# Effective hole mass and minimum direct gap calculated for single layers

We calculated the effective hole mass and minimum direct gap of 12 single layers with PBEsol, using VASP, and collect the results in the table below.

```
crystal        hole mass (mₑ)  minimum direct gap (eV)
PbTiO3                    1.9                      3.1
Ga3H2N3                   1.4                      1.4
Mo2TeSe2S                 0.7                      1.4
Pt3SnSe8                  0.6                      1.2
W3MoTe8                   0.5                      1.2
Ti2Se3S                   0.4                      0.4
SnSe2                     0.3                      1.1
PbSb2Te4                  0.2                      1.0
Ga2Sb2Te2SeS3             0.2                      0.7
Tl2O                      0.2                      0.8
Hf2SeS3                   0.2                      0.8
AgBiSb2Se6                0.2                      0.5
```

- The 3 crystals that contain antimony have a mean effective hole mass of 0.2 mₑ, compared with 0.7 mₑ for the remaining crystals.
- The effective hole mass and the minimum direct gap are positively correlated: where the effective hole mass is larger, the minimum direct gap is usually larger too.
- Comparing Ti2Se3S and PbSb2Te4 shows a deviation from this behaviour, since Ti2Se3S combines a larger effective hole mass (0.4 mₑ against 0.2 mₑ) with a minimum direct gap that is smaller (0.4 eV against 1.0 eV).